Films with (001) faces that contain antimony: calculated mean nearest-neighbour distance, work function and density of states near the Fermi level

Below we give the mean nearest-neighbour distance, work function and density of states near the Fermi level for 7 films with (001) faces that contain antimony, as calculated with PBE in the unnamed code.

```
crystal          crystal structure                    film  mean nearest-neighbour distance (Å)  work function (eV)  DOS within 0.2 eV of the Fermi level (states/eV per atom)
Cu2Sb(001)                  P4/nmm                   6.1 Å                               2.6183               4.727                                                        0.4
Mn2AlSb(001)                  P2_1                   9.9 Å                               2.5825               4.153                                                        0.7
MnCrAlSb(001)                 P2_1                   9.9 Å                               2.5939               4.166                                                        0.8
FeSb2(001)                    Pnnm                   6.6 Å                               2.5066               4.148                                                        0.8
Fe3Ni2Sb10(001)                  –  8 Å, Ni at the surface                               2.4923               4.412                                                        0.9
Fe3Co2Sb10(001)                  –  8 Å, Co at the surface                               2.4972               4.357                                                        0.9
Cr2Fe3Sb10(001)                  –  8 Å, Cr at the surface                               2.5711               4.059                                                        1.0
```

Cr2Fe3Sb10(001) has the highest density of states near the Fermi level in the table (1.0 states/eV per atom), and Cu2Sb(001) has the lowest density of states near the Fermi level (0.4 states/eV per atom). The density of states near the Fermi level and the mean nearest-neighbour distance run in opposite directions: where the density of states near the Fermi level is higher, the mean nearest-neighbour distance is usually smaller. Compared with Fe3Ni2Sb10(001), Cr2Fe3Sb10(001) has a higher density of states near the Fermi level (1.0 states/eV per atom against 0.9 states/eV per atom), yet a larger mean nearest-neighbour distance (2.5711 Å against 2.4923 Å), contrary to the trend.